The table lists 12 crystals of space group P4/mmm with their Young's modulus and density of states near the Fermi level. We calculate all values with PBE in the unnamed code.

| crystal | Young's modulus (GPa) | DOS within 0.2 eV of the Fermi level (states/eV per atom) |
|---|---|---|
| KPd2As2 | 51 | 0.627 |
| Cu2AgSn | 65 | 0.306 |
| InCu2Ag | 70 | 0.283 |
| Fe2NiRu | 122 | 1.669 |
| CaMgHf2P4 | 150 | 0.235 |
| BaNb2PbO6 | 169 | 0.297 |
| TiAl | 174 | 0.917 |
| Ba2SnPbO6 | 179 | 0.070 |
| SrCaNb2O6 | 194 | 0.258 |
| Ti2MnFe | 218 | 0.623 |
| Ti2MnRu | 225 | 0.627 |
| TaWC2 | 510 | 0.406 |

Compare the Young's modulus with the density of states near the Fermi level. No clear trend links them in this set. Ba2SnPbO6 shows the lowest density of states near the Fermi level, 0.070 states/eV per atom. Fe2NiRu shows the highest, 1.669 states/eV per atom.